## Calculated density, band gap and mean nearest-neighbour distance across crystals of space group Immm that contain oxygen

We compute the density, band gap and mean nearest-neighbour distance of 12 crystals of space group Immm that contain oxygen with r2SCAN, using GPAW, and collect the results in the table. We derive the mean atomic mass from the formula, not from the calculations.

\begin{tabular}{lrrrr}
\hline
crystal & density (g/cm³) & band gap (eV) & mean nearest-neighbour distance (Å) & mean atomic mass (u) \\
\hline
TiSi2GeO8 & 4.75 & 2.145 & 1.816 & 25.39 \\
Si2GeSnO8 & 5.63 & 3.354 & 1.825 & 31.29 \\
Si3PbO8 & 6.22 & 2.812 & 1.814 & 34.95 \\
HfSi2GeO8 & 6.38 & 3.187 & 1.830 & 36.27 \\
HfTi3O8 & 5.67 & 2.383 & 1.966 & 37.51 \\
Nb3RuO8 & 6.13 & 0.000 & 2.001 & 42.32 \\
SiSn3O8 & 6.48 & 2.297 & 1.900 & 42.68 \\
TiTa2NbO8 & 7.60 & 0.000 & 2.008 & 52.56 \\
ZrHf2O6 & 9.27 & 4.085 & 2.191 & 60.47 \\
SiPb3O8 & 8.72 & 0.000 & 1.940 & 64.81 \\
Sr2PbO3 & 6.82 & 0.000 & 2.317 & 71.74 \\
CuBiO2 & 7.66 & 0.880 & 1.917 & 76.13 \\
\hline
\end{tabular}

A higher mean atomic mass tends to go with a larger mean nearest-neighbour distance in this set. CuBiO2 and TiTa2NbO8 run against this tendency: CuBiO2 has the higher mean atomic mass of the two (76.13 u against 52.56 u), yet its mean nearest-neighbour distance, 1.917 Å, is smaller than that of TiTa2NbO8, 2.008 Å. Another exception involves SiSn3O8 and HfTi3O8. Although the mean atomic mass of SiSn3O8 is higher (42.68 u against 37.51 u), the mean nearest-neighbour distance of SiSn3O8 is smaller than that of HfTi3O8 (1.900 Å against 1.966 Å).